12 crystals of three elements with their Fermi velocity, formation energy and mean nearest-neighbour distance, calculated with PBEsol in VASP. The mean atomic mass is not a calculated result. It follows from the formula.

| crystal | structure | mean Fermi velocity (×10⁵ m/s) | formation energy (eV/atom) | mean nearest-neighbour distance (Å) | mean atomic mass (u) |
|---|---|---|---|---|---|
| CaLiGa2 | F-43m | 5.72 | −0.284 | 2.9025 | 46.6 |
| MgZn2Ag | Heusler | 12.68 | −0.069 | 2.7359 | 65.7 |
| Zn2AgAu | P4/mmm | 14.11 | −0.152 | 2.7123 | 108.9 |
| TaAgRu2 | Heusler | 3.04 | 0.138 | 2.6962 | 122.7 |
| Ti2AlRh | P4/mmm | 3.29 | −0.570 | 2.6864 | 56.4 |
| NbNiPt | Imm2 | 4.51 | −0.523 | 2.6723 | 115.6 |
| GaAuTe2 | R3m | 4.44 | −0.127 | 2.6508 | 130.5 |
| ZrSiGe2 | R3m | 2.02 | 0.268 | 2.4566 | 66.1 |
| MnWSi2 | Amm2 | 2.57 | −0.150 | 2.3920 | 73.7 |
| ZnSiAs2 | P3m1 | 3.81 | −0.054 | 2.3647 | 60.8 |
| Fe2CoNi | P3m1 | 2.10 | 0.064 | 2.3643 | 57.3 |
| TaCrN2 | Imm2 | 2.75 | −0.996 | 2.1045 | 65.2 |

On the whole, the higher the Fermi velocity, the larger the mean nearest-neighbour distance. An exception is GaAuTe2: its Fermi velocity is higher than that of TaAgRu2 (4.44 ×10⁵ m/s against 3.04 ×10⁵ m/s), yet its mean nearest-neighbour distance is smaller (2.6508 Å against 2.6962 Å). Of all entries, Zn2AgAu has the highest Fermi velocity and ZrSiGe2 the lowest Fermi velocity, with 14.11 ×10⁵ m/s and 2.02 ×10⁵ m/s.